## Computed degree of spin polarisation near the Fermi level, mean nearest-neighbour distance and density of states near the Fermi level of crystals of space group P4mm

The following degree of spin polarisation near the Fermi level, mean nearest-neighbour distance and density of states near the Fermi level of 8 crystals of space group P4mm were calculated with VASP 6.6.1 at the PBE level.

<table>
<tr><th>crystal</th><th>degree of spin polarisation (%)</th><th>mean nearest-neighbour distance (Å)</th><th>DOS within 0.2 eV of the Fermi level (states/eV per atom)</th></tr>
<tr><td>Gd2AlCo2As</td><td>15</td><td>2.599</td><td>0.8</td></tr>
<tr><td>TiAlCoIr</td><td>41</td><td>2.574</td><td>0.6</td></tr>
<tr><td>Ga2Fe3Co3Ag2</td><td>44</td><td>2.562</td><td>0.6</td></tr>
<tr><td>ZrMnInAu</td><td>46</td><td>2.886</td><td>0.8</td></tr>
<tr><td>Fe3Co3Ni4</td><td>59</td><td>2.486</td><td>0.8</td></tr>
<tr><td>FeCo3Ni3Pd</td><td>70</td><td>2.507</td><td>1.2</td></tr>
<tr><td>Fe3CoNiPd</td><td>74</td><td>2.491</td><td>1.1</td></tr>
<tr><td>Fe4CoNi2Pt</td><td>75</td><td>2.490</td><td>1.1</td></tr>
</table>

Where the degree of spin polarisation near the Fermi level is higher, the mean nearest-neighbour distance is mostly smaller. Compare ZrMnInAu with TiAlCoIr: the degree of spin polarisation near the Fermi level is 46 % against 41 %, while the mean nearest-neighbour distance is 2.886 Å against 2.574 Å, so the mean nearest-neighbour distance of ZrMnInAu is larger despite its higher degree of spin polarisation near the Fermi level. Another counterexample comes from Fe3CoNiPd, whose degree of spin polarisation near the Fermi level (74 %) is higher than that of Fe3Co3Ni4 (59 %). Its mean nearest-neighbour distance, however, is larger, at 2.491 Å versus 2.486 Å for Fe3Co3Ni4. The mean nearest-neighbour distances span 2.486 Å (Fe3Co3Ni4) to 2.886 Å (ZrMnInAu).

Not every crystal listed here has necessarily been made. Some are known only from calculations, which cannot show whether synthesis is possible.